The table lists the estimated Vickers hardness, density and bulk modulus of 9 crystals of space group P31m, calculated with SevenNet-0 in SevenNet.

```
crystal        estimated Vickers hardness (GPa)  density (g/cm³)  bulk modulus (GPa)
GaIn5As2N4                                 3.56             6.18               80.47
In6Sb2AsP3                                 2.12             5.05               40.63
In6SbAs2P3                                 2.76             5.04               45.35
Al3In3Sb2As3P                              2.92             4.56               52.98
Al3In3SbAs3P2                              3.42             4.39               58.23
Al5GaAs2N4                                 5.37             3.92               95.95
Al3GaIn2P5N                                4.58             3.73               80.04
Al3GaIn2P6                                 4.86             3.48               75.22
Al5GaAs3P3                                 5.08             3.26               77.58
```

Of all entries, Al5GaAs2N4 reaches the highest bulk modulus (95.95 GPa), while In6Sb2AsP3 shows the lowest (40.63 GPa). Where the bulk modulus is higher, the estimated Vickers hardness is mostly higher too. GaIn5As2N4 departs from this tendency: its bulk modulus is higher than that of Al3GaIn2P6 (80.47 GPa against 75.22 GPa), yet its estimated Vickers hardness is lower (3.56 GPa against 4.86 GPa). The 5 crystals that contain gallium have a mean bulk modulus of 81.85 GPa, the others a mean of 49.30 GPa.